# Band gaps across crystals of space group Pm

I calculated the band gaps for 10 crystals of space group Pm with PBE0@PBE, using GPAW 26.7.0, and put the results in the table below. Before these calculations, the structures had been relaxed with rev-vdW-DF2, which is another method. The values for mean atomic mass follow from the formula alone and weren't calculated.

```
crystal      band gap (eV)  mean atomic mass (u)
Sn3Pb5TeSe7            0.7                   130
GeSnSeS                1.5                    76
Ge8TeSe4S3             1.6                    70
Ge3PbSe3S              1.7                    87
WMoTe2Se2              2.0                   115
Zn5Sn3TeSe7            2.5                    85
WSiP2O8                3.0                    33
WSiBi2O8               3.8                    63
WSiSb2O8               4.1                    49
WSiAs2O8               4.4                    41
```

At the top end for band gap is WSiAs2O8 with 4.4 eV. At the bottom is Sn3Pb5TeSe7 with 0.7 eV. Broadly, the crystals with a higher mean atomic mass are the ones with a smaller band gap, though there are exceptions. A case that breaks the pattern is WMoTe2Se2. Its mean atomic mass is higher than that of GeSnSeS (115 u vs. 76 u), and still its band gap is larger, 2.0 eV against 1.5 eV for GeSnSeS. For WSiP2O8 3.0 eV, WSiAs2O8 4.4 eV, WSiSb2O8 4.1 eV, WSiBi2O8 3.8 eV, where only one element is replaced by the next one down its group, the band gap changes direction along the way.